For 11 crystals that contain nitrogen we calculated mean nearest-neighbour distance and formation energy with PBEsol, using VASP, and collected the results in the table.

| crystal | mean nearest-neighbour distance (Å) | formation energy (eV/atom) |
|---|---|---|
| AlIn2B3N6 (Cm) | 1.6204 | -0.54 |
| ScVNi3N5 (Amm2) | 1.7800 | 0.08 |
| Y3Sc2BN6 (Cm) | 2.0060 | -1.47 |
| Nb2VN3 (I4/mmm) | 2.0871 | -1.18 |
| HfTiN (Pmn2_1) | 2.1225 | -1.41 |
| TiNb2N3 (P4/mmm) | 2.1397 | -1.46 |
| HfTaNbN3 (I4mm) | 2.1736 | -1.44 |
| ZrTiN2 (P3m1) | 2.1777 | -1.91 |
| Sc5InN6 (P-3m1) | 2.2431 | -1.70 |
| Zr3NbN4 (Pm-3m) | 2.2548 | -1.77 |
| Zr2CN (C2/c) | 2.2994 | -1.50 |

Of all entries, Zr2CN has the largest mean nearest-neighbour distance (2.2994 Å) and AlIn2B3N6 the smallest mean nearest-neighbour distance (1.6204 Å). In most pairs, the crystal with the higher formation energy has the smaller mean nearest-neighbour distance. Zr2CN and ZrTiN2 go against this. The formation energy is -1.50 eV/atom for Zr2CN and -1.91 eV/atom for ZrTiN2, while the mean nearest-neighbour distance is 2.2994 Å for Zr2CN and 2.1777 Å for ZrTiN2, so Zr2CN has the larger mean nearest-neighbour distance despite its higher formation energy. The same happens for HfTiN and Y3Sc2BN6. Although HfTiN has the higher formation energy of the two (-1.41 eV/atom for HfTiN, -1.47 eV/atom for Y3Sc2BN6), its mean nearest-neighbour distance is larger, with 2.1225 Å against 2.0060 Å for Y3Sc2BN6.